Calculated mean nearest-neighbour distance and density of crystals of space group R-3m that contain selenium

The mean nearest-neighbour distance and density shown here for 18 crystals of space group R-3m that contain selenium are calculated values. VASP was used, with r2SCAN as the method. The mean atomic mass is not a calculated result but follows from the formula.

| crystal | mean nearest-neighbour distance (Å) | mean atomic mass (u) | density (g/cm³) |
|---|---|---|---|
| Cs2CdSeSO6 | 1.97 | 53.2 | 4.8 |
| NaCrSe2 | 2.66 | 58.2 | 4.7 |
| LiAsSe2 | 2.72 | 60.0 | 4.9 |
| MgSe2 | 2.49 | 60.7 | 4.1 |
| Ge2SeS | 2.73 | 64.1 | 5.1 |
| LiMoSe2 | 2.62 | 65.2 | 6.1 |
| NaSbSe2 | 2.92 | 75.7 | 4.9 |
| AgAsSe2 | 2.75 | 85.2 | 6.6 |
| In2Se3 | 2.81 | 93.3 | 6.2 |
| CdSnSe2 | 2.90 | 97.3 | 6.4 |
| In4Se3 | 2.89 | 99.5 | 6.3 |
| ScTlSe2 | 2.87 | 101.8 | 6.4 |
| GeSb2Te2Se2 | 2.91 | 104.2 | 6.3 |
| CuBiSe2 | 2.76 | 107.6 | 8.0 |
| YTlSe2 | 2.99 | 112.8 | 6.4 |
| TlSbSe2 | 2.99 | 121.0 | 7.0 |
| LaTlSe2 | 3.11 | 125.3 | 6.4 |
| HgPbSe2 | 2.95 | 141.4 | 8.9 |

The highest density in the table is found for HgPbSe2 (8.9 g/cm³), the lowest for MgSe2 (4.1 g/cm³). Crystals with a higher mean atomic mass tend to have a higher density as well. An exception is found for GeSb2Te2Se2 and AgAsSe2: the mean atomic mass of GeSb2Te2Se2 is higher (104.2 u against 85.2 u), yet its density is lower (6.3 g/cm³ against 6.6 g/cm³). GeSb2Te2Se2 is less dense than AgAsSe2 even though its atoms are heavier. This is because they take up more room, with a volume per atom of 27.28 Å³ against 21.41 Å³. Since density is the mean atomic mass divided by the volume per atom, the larger volume outweighs the heavier atoms.